Crystals that contain germanium: maximum zone-centre phonon frequency without LO shift, mean nearest-neighbour distance and density

I ran PBEsol calculations in VASP 6.6.1 for 12 crystals that contain germanium. The table gives their maximum zone-centre phonon frequency without LO shift, mean nearest-neighbour distance and density. The mean atomic mass is simply taken from the composition.

```
crystal                mean atomic mass (u)  max. phonon at Γ, no LO shift (cm⁻¹)  mean nearest-neighbour distance (Å)  density (g/cm³)
Na2ZnGe (F-43m)                       46.00                                 214.4                                2.909             4.03
Ge3SeS2 (P-3m1)                       60.16                                 252.8                                2.699             5.04
InCuGe (half-Heusler)                 83.67                                 172.1                                2.671             7.10
Si4GePb (Imm2)                        65.36                                 451.3                                2.433             4.68
SiGe5 (Imm2)                          65.21                                 386.0                                2.417             4.87
MgGeP2 (I-42d)                        39.72                                 381.0                                2.380             3.01
LuTaGe2O6 (Fm-3m)                     59.72                                 912.9                                2.158             7.38
SrGaGeH (P3m1)                        57.75                                1129.0                                2.110             5.16
TiGeO4 (P2_1/c)                       30.75                                 794.8                                1.901             5.15
ZnGeN2 (Pna2_1)                       41.51                                 761.1                                1.899             6.08
TiGe3O8 (C2/m)                        32.81                                 804.6                                1.896             5.63
Mg2SiGeN4 (P2_1)                      25.67                                 898.3                                1.853             3.81
```

The maximum zone-centre phonon frequency without LO shift of SrGaGeH is the highest here, 1129.0 cm⁻¹. The maximum zone-centre phonon frequency without LO shift of InCuGe is the lowest, 172.1 cm⁻¹. Crystals with a higher maximum zone-centre phonon frequency without LO shift mostly have a smaller mean nearest-neighbour distance. It is a tendency, not a strict rule.

Compare LuTaGe2O6 with ZnGeN2. LuTaGe2O6 has the higher maximum zone-centre phonon frequency without LO shift of the two, 912.9 cm⁻¹ against 761.1 cm⁻¹. Its mean nearest-neighbour distance is still larger, 2.158 Å against 1.899 Å. The mean maximum zone-centre phonon frequency without LO shift is 837.4 cm⁻¹ for the 3 crystals that contain oxygen. It is 516.2 cm⁻¹ for all others.